Table of effective electron mass and band gap for crystals that contain gallium

The following table gives effective electron mass and band gap for 7 crystals that contain gallium, as calculated by VASP at the optB86b-vdW level. Crystal structures were relaxed with r2SCAN before these calculations. Unlike the other columns, mean atomic mass does not come from the calculations but from the formula.

| crystal | electron mass (mₑ) | band gap (eV) | mean atomic mass (u) |
|---|---|---|---|
| ScGaSiGeO7 (P1) | 0.461 | 4.0 | 29.76 |
| Ga2SiGeO7 (Cm) | 0.338 | 2.9 | 32.01 |
| ScGa3O6 (Cm) | 0.292 | 2.8 | 35.01 |
| Ga3AlN4 (Pm) | 0.214 | 2.5 | 36.52 |
| Ga2TeS2 (I4_1md) | 0.417 | 2.1 | 66.23 |
| Mg2GaAgSe4 (Pmn2_1) | 0.146 | 1.5 | 67.76 |
| ZnAlGaSe4 (I-4) | 0.163 | 1.9 | 68.28 |

The data show a general tendency for effective electron mass to increase as band gap increases. One exception: band gap is 2.8 eV for ScGa3O6 and 2.1 eV for Ga2TeS2, while effective electron mass is 0.292 mₑ for ScGa3O6 and 0.417 mₑ for Ga2TeS2, so the effective electron mass of ScGa3O6 is smaller despite its larger band gap. Among the crystals listed, effective electron mass is largest for ScGaSiGeO7 and smallest for Mg2GaAgSe4, with 0.461 mₑ and 0.146 mₑ respectively. The 3 crystals that contain oxygen have a mean effective electron mass of 0.364 mₑ. For the others, the mean is 0.235 mₑ.